Work function and density of states near the Fermi level of films with (110) faces

I calculated the work function and density of states near the Fermi level of 7 films with (110) faces with r2SCAN+rVV10, running VASP, and set out the values in the table below. The geometries come from an earlier relaxation with PBE.

\begin{tabular}{lrrrr}
\hline
crystal & crystal structure & film & work function (eV) & DOS within 0.2 eV of the Fermi level (states/eV per atom) \\
\hline
Mo(110) & bcc & 4.5 Å & 4.48 & 0.975 \\
GaCo(110) & CsCl type & 6.1 Å & 4.94 & 0.846 \\
W2Mo(110) & C2/m & 9.0 Å & 4.07 & 0.709 \\
Hf2CoPtSi2(110) & – & 8 Å, Pt at the surface & 4.39 & 0.705 \\
BaSi2(110) & I4\_1/amd & 8.3 Å & 3.22 & 0.494 \\
Mg4CdAg5(110) & P4/mmm & 7.1 Å & 4.16 & 0.342 \\
Hf2Ta3C5(110) & I4/mmm & 4.5 Å & 3.11 & 0.339 \\
\hline
\end{tabular}

- I find that work function and density of states near the Fermi level tend to rise together: where the work function is larger, the density of states near the Fermi level is usually higher as well.
- Consider GaCo(110) and Mo(110). The work function is 4.94 eV for GaCo(110) and 4.48 eV for Mo(110), so GaCo(110) has the larger work function. Its density of states near the Fermi level, however, is lower: 0.846 states/eV per atom, as against 0.975 states/eV per atom.
- No crystal in the table exceeds GaCo(110) in work function (4.94 eV), and none falls below Hf2Ta3C5(110) (3.11 eV).